# Density, lattice parameter c and mean nearest-neighbour distance of crystals of space group P-42m

Calculated values of density, lattice parameter c and mean nearest-neighbour distance for 11 crystals of space group P-42m follow. Method: LAK, program: VASP.

| crystal | density (g/cm³) | c (Å) | mean nearest-neighbour distance (Å) |
|---|---|---|---|
| In4SbAs2P | 5.1 | 6.2623 | 2.680 |
| LiTaCu2Te4 | 5.6 | 6.6731 | 2.671 |
| In4SbAsP2 | 5.0 | 6.2389 | 2.661 |
| Ga4Sb2AsP | 5.0 | 5.9565 | 2.515 |
| LiTaCu2Se4 | 5.1 | 6.2371 | 2.476 |
| LiTaCu2S4 | 3.9 | 6.0269 | 2.351 |
| Li2VCuS4 | 2.2 | 5.4103 | 2.266 |
| LiVCu2S4 | 3.0 | 5.9324 | 2.262 |
| ZrHf2TiO8 | 7.9 | 5.1132 | 2.004 |
| ZrHf2GeO8 | 8.2 | 5.0949 | 1.969 |
| ZrHf2SiO8 | 7.9 | 5.0474 | 1.899 |

A larger mean nearest-neighbour distance tends to go with a larger lattice parameter c in this set. In4SbAs2P and LiTaCu2Te4 go against this: In4SbAs2P has the larger mean nearest-neighbour distance (2.680 Å against 2.671 Å), yet its lattice parameter c is smaller, 6.2623 Å against 6.6731 Å. The 3 crystals that contain zirconium have a mean lattice parameter c of 5.0852 Å, the others one of 6.0922 Å. The lattice parameter c is largest for LiTaCu2Te4 at 6.6731 Å and smallest for ZrHf2SiO8 at 5.0474 Å.